### Point defects in crystals that contain selenium: calculated defect formation energy and gap between filled and empty levels

This memo covers 12 point defects in crystals that contain selenium. For each one the table gives the defect formation energy and gap between filled and empty levels, calculated with PBE+D3(BJ) in VASP 6.6.1.

| crystal | crystal structure | defect | defect formation energy (eV) | gap between filled and empty levels (eV) |
|---|---|---|---|---|
| HfSe2 | CdI2 type | Se vacancy, cell of 26 atoms | 1.5 | 0.000 |
| In2TeSe | Cm | Te-on-Se antisite (site 4 of 4), cell of 32 atoms | 0.4 | 0.392 |
| Mo2SeS3 | P-3m1 | Mo vacancy (next to 3 S and 3 Se), cell of 35 atoms | 5.7 | 0.000 |
| ZrHf3Se2S6 | Cm | S-on-Se antisite (site 2 of 2), cell of 24 atoms | -0.6 | 0.571 |
| HfPtSe2S2 | Pm | Pt-on-Hf antisite, cell of 24 atoms | 3.4 | 0.462 |
| Bi2Sb2Te5Se | R3m | Se-on-Bi antisite (site 2 of 2), cell of 30 atoms | 1.4 | 0.000 |
| ZnSnSe2 | R3m | Sn interstitial, cell of 29 atoms | 0.5 | 0.488 |
| Sb4Te5Se | Pm | Se-on-Te antisite (site 5 of 5), cell of 30 atoms | -0.2 | 0.097 |
| HfSn2Se6 | C2/m | Se interstitial, cell of 28 atoms | 0.9 | 0.179 |
| Ga2In2TeSe3 | P3m1 | Te vacancy, −3% biaxial strain in the (0001) plane, cell of 31 atoms | 0.4 | 0.522 |
| WSeS | P3m1 | W vacancy (site 1 of 4), cell of 35 atoms | 5.3 | 0.000 |
| W4SeS7 | P3m1 | S vacancy (site 1 of 7), cell of 47 atoms | 3.5 | 0.067 |

I see a tendency for the gap between filled and empty levels to run against the defect formation energy: where the defect formation energy is higher, the gap between filled and empty levels is mostly smaller. An example against the trend: the Pt-on-Hf antisite in HfPtSe2S2 has a higher defect formation energy than the Se-on-Te antisite in Sb4Te5Se, 3.4 eV compared with -0.2 eV, and still a larger gap between filled and empty levels, 0.462 eV compared with 0.097 eV.

The defects are neutral, and their energies are for atoms exchanged with the pure elements.